### Computed minimum direct gaps across crystals of two elements

For 9 crystals of two elements, the minimum direct gaps were calculated with PBEsol, using FLEUR MaX-R8.1, and the results are collected in the table. All calculations start from structures that were relaxed earlier with r2SCAN. The mean atomic mass is given for reference and is obtained from the formula alone.

| crystal | mean atomic mass (u) | minimum direct gap (eV) |
|---|---|---|
| CO2 (P6_222) | 14.7 | 6.4 |
| CaCl2 (Pnnm) | 37.0 | 5.3 |
| CaCl2 (Pbcn) | 37.0 | 5.6 |
| FeS2 (Pnnm) | 40.0 | 1.1 |
| ZrO2 (fluorite) | 41.1 | 3.7 |
| Y2O3 (Ia-3) | 45.2 | 4.1 |
| BiO2 (C2/c) | 80.3 | 1.4 |
| Au2O3 (Fdd2) | 88.4 | 1.2 |
| Au2S (Pn-3m) | 142.0 | 2.0 |

The largest minimum direct gap in this set belongs to CO2 (6.4 eV) and the smallest to FeS2 (1.1 eV). Crystals with a higher mean atomic mass tend to have a smaller minimum direct gap. The tendency does not hold for Au2S compared with FeS2. With 142.0 u its mean atomic mass is higher than the 40.0 u of FeS2, while its minimum direct gap of 2.0 eV is larger than 1.1 eV.